### Summary of mean nearest-neighbour distance, density of states near the Fermi level, surface energy and work function across films with (100) faces

The table lists mean nearest-neighbour distance, density of states near the Fermi level, surface energy and work function for 11 films with (100) faces, calculated with PBEsol in the unnamed plane-wave code.

<table>
<tr><th>crystal</th><th>crystal structure</th><th>film</th><th>mean nearest-neighbour distance (Å)</th><th>DOS within 0.2 eV of the Fermi level (states/eV per atom)</th><th>surface energy (J/m²)</th><th>work function (eV)</th></tr>
<tr><td>KHg2(100)</td><td>Imma</td><td>10.2 Å</td><td>3.1567</td><td>0.5</td><td>0.3</td><td>3.00</td></tr>
<tr><td>YMnSi(100)</td><td>P4/nmm</td><td>5.8 Å</td><td>2.5200</td><td>0.9</td><td>1.8</td><td>3.36</td></tr>
<tr><td>ThSb2(100)</td><td>P4/nmm</td><td>6.5 Å</td><td>3.0888</td><td>0.9</td><td>1.2</td><td>4.03</td></tr>
<tr><td>TiMo6(100)</td><td>C2/m</td><td>8.9 Å</td><td>2.5510</td><td>0.7</td><td>3.3</td><td>4.13</td></tr>
<tr><td>ThCo2Si2(100)</td><td>I4/mmm</td><td>4.0 Å</td><td>2.2723</td><td>0.5</td><td>2.1</td><td>4.19</td></tr>
<tr><td>Al4CuRu(100)</td><td>I422</td><td>8.9 Å</td><td>2.5011</td><td>0.6</td><td>1.9</td><td>4.34</td></tr>
<tr><td>TiWO4(100)</td><td>Pmma</td><td>3.9 Å</td><td>1.8485</td><td>0.2</td><td>0.7</td><td>4.48</td></tr>
<tr><td>Al2NiPt(100)</td><td>I4/mmm</td><td>10.4 Å</td><td>2.4920</td><td>0.4</td><td>1.5</td><td>4.82</td></tr>
<tr><td>NbPSe(100)</td><td>Immm</td><td>8.6 Å</td><td>2.4478</td><td>0.5</td><td>1.5</td><td>4.88</td></tr>
<tr><td>CoNiSi2(100)</td><td>P2_1</td><td>13.2 Å</td><td>2.2611</td><td>0.3</td><td>2.2</td><td>5.00</td></tr>
<tr><td>FeP(100)</td><td>Pnma</td><td>5.1 Å</td><td>2.2157</td><td>0.7</td><td>2.8</td><td>5.10</td></tr>
</table>

Crystals with a larger work function mostly have a smaller mean nearest-neighbour distance. Not every pair follows this. For Al2NiPt(100) the work function is 4.82 eV, for ThCo2Si2(100) it is 4.19 eV, yet the mean nearest-neighbour distance of Al2NiPt(100), at 2.4920 Å, is larger than the 2.2723 Å of ThCo2Si2(100). The work function spans 3.00 eV (KHg2(100)) to 5.10 eV (FeP(100)).